**Computed volume per atom and static permittivity for crystals that contain oxygen**

The table below gives the volume per atom and static permittivity of 9 crystals that contain oxygen, all calculated with r2SCAN in the unnamed plane-wave code.

```
crystal            volume per atom (Å³)  static relative permittivity
SiO2 (P3_121)                    12.620                             4
KLi3PbO4 (P-1)                   12.292                            10
SnO2 (rutile)                    12.087                            11
ScAl3O6 (R-3)                     9.792                            12
LaCuO2 (P6_3/mmc)                18.088                            12
SrHfO3 (R-3)                     14.795                            12
BaO2 (I4/mmm)                    16.594                            14
Sc2NbSbO8 (Cm)                   13.693                            20
HfTi3O8 (C222)                   12.050                            94
```

- I can't see any clear relation between volume per atom and static permittivity in this table.
- The static permittivity ranges from 4 for SiO2 up to 94 for HfTi3O8.
- Although SnO2 and HfTi3O8 share nearly the same volume per atom, 12.087 Å³ against 12.050 Å³, the static permittivity of SnO2 is 11 and that of HfTi3O8 is 94, a clear difference.